**Formation energy, shear modulus and maximum zone-centre phonon frequency without LO shift across crystals of space group R3m**

We now look at 11 crystals of space group R3m. Their formation energy, shear modulus and maximum zone-centre phonon frequency without LO shift, as given below, come from SevenNet-l3i5 calculations carried out in SevenNet. A word of caution: such calculations say nothing about whether all of these crystals can be made, and some of them exist only on paper.

```
crystal	formation energy (eV/atom)	shear modulus (GPa)	max. phonon at Γ, no LO shift (cm⁻¹)
AlBSbAs	0.0398	31	574
NbWC	-0.2238	61	525
GaIn4As4P	-0.2464	24	331
Ga7Sb2As5	-0.2687	26	232
Ga5As4P	-0.3593	31	332
Zr2GaNi8Ag	-0.4181	52	335
Zn2Cd3Te5	-0.4621	14	169
Zn4CdTe4Se	-0.4981	18	193
Lu2YAlN4	-1.5705	91	636
ZrSnO3	-2.4159	40	526
CaHfO2F2	-3.6025	58	656
```

The maximum zone-centre phonon frequency without LO shift ranges from 169 cm⁻¹ for Zn2Cd3Te5 up to 656 cm⁻¹ for CaHfO2F2. Crystals with a higher maximum zone-centre phonon frequency without LO shift mostly have a higher shear modulus as well, although this is a tendency rather than a strict rule. Not every pair follows this. Although AlBSbAs has a higher maximum zone-centre phonon frequency without LO shift than Zr2GaNi8Ag (574 cm⁻¹ against 335 cm⁻¹), its shear modulus is lower (31 GPa against 52 GPa).